**Computed values: lattice parameter b, net spin moment per atom and lattice parameter a of crystals of space group Imm2 that contain fluorine**

The table below lists the lattice parameter b, net spin moment per atom and lattice parameter a of 7 crystals of space group Imm2 that contain fluorine, all calculated with PBE+U in VASP.

```
crystal    b (Å)  net moment per atom (μB)  a (Å)
KNaFe2F7   11.00                       0.1  7.425
Li2Fe2F7   10.92                       0.1  7.469
Li2MnFeF7  10.85                       0.0  7.672
Na2Fe2F7   10.67                       0.1  7.334
Na2Mn2F7   10.66                       0.8  7.416
Li2VFeF7   10.66                       0.2  7.754
NaLiMn2F7  10.63                       0.8  7.493
```

Next, compare lattice parameter b and net spin moment per atom. In this table, a larger lattice parameter b usually goes along with a smaller net spin moment per atom. Not every pair follows it. Compare KNaFe2F7 and Li2MnFeF7: the lattice parameter b of KNaFe2F7 is 11.00 Å, that of Li2MnFeF7 is 10.85 Å, but for the net spin moment per atom we find 0.1 μB for KNaFe2F7 and 0.0 μB for Li2MnFeF7, so the net spin moment per atom of KNaFe2F7 is larger.